**Computed transverse speed of sound, elastic constant C11, heat capacity at 300 K and maximum zone-centre phonon frequency without LO shift for crystals that contain nickel**

The table lists the transverse speed of sound, elastic constant C11, heat capacity at 300 K and maximum zone-centre phonon frequency without LO shift of 8 crystals that contain nickel, calculated with PET-OMAD-S in UPET.

\begin{tabular}{lrrrrr}
\hline
crystal & structure & transverse speed of sound (km/s) & C11 (GPa) & isobaric heat capacity at 300 K (J/(K·mol of atoms)) & max. phonon at Γ, no LO shift (cm⁻¹) \\
\hline
NiRu2Mo & P-6m2 & 3.083 & 420 & 23.80 & 246 \\
HfNi2 & cubic Laves & 2.559 & 259 & 23.94 & 349 \\
Al3Ni2 & P-3m1 & 4.236 & 241 & 22.31 & 375 \\
YNi2Si2 & I4/mmm & 3.373 & 231 & 22.57 & 382 \\
ScNi2 & cubic Laves & 3.203 & 216 & 23.60 & 338 \\
TiNiSb & half-Heusler & 2.450 & 190 & 24.01 & 232 \\
YNi2 & cubic Laves & 2.601 & 177 & 24.27 & 267 \\
LaNi2 & cubic Laves & 1.766 & 137 & 24.75 & 232 \\
\hline
\end{tabular}

Crystals with a higher heat capacity at 300 K tend to have a lower transverse speed of sound. Exceptions exist. One is YNi2, whose heat capacity at 300 K of 24.27 J/(K·mol of atoms) is higher than the 23.94 J/(K·mol of atoms) of HfNi2, while its transverse speed of sound of 2.601 km/s is higher than the 2.559 km/s of HfNi2. Of all entries, Al3Ni2 has the highest transverse speed of sound, at 4.236 km/s, and LaNi2 the lowest transverse speed of sound, at 1.766 km/s. The transverse speed of sound decreases steadily down the group: ScNi2 3.203 km/s, YNi2 2.601 km/s, LaNi2 1.766 km/s.